## Band gap and electron affinity in a set of films that contain yttrium

We list 7 films that contain yttrium in the table below. Each row shows the band gap and electron affinity of one crystal. These values were computed with PBEsol in GPAW.

```
crystal           crystal structure                    film  band gap (eV)  electron affinity (eV)
YAlN2(11-20)                   P3m1                   6.9 Å           1.65                     2.0
LaY2ScO6(010)                     –  8 Å, Sc at the surface           2.85                     2.1
YSc2AlN4(010)                    Cm                   6.3 Å           1.61                     2.1
YSc4N5(100)                    C2/m                   9.3 Å           0.61                     3.2
YHSe(11-20)                   P-6m2                   7.6 Å           1.65                     3.3
YAgTe2(100)                 P-42_1m                   6.9 Å           1.33                     4.1
Y3Al3S2O7(11-20)                  –   8 Å, S at the surface           3.04                     4.4
```

Y3Al3S2O7(11-20) has the largest band gap in the table, at 3.04 eV. YSc4N5(100) has the smallest, at 0.61 eV. The band gap does not follow the electron affinity in any clear way here.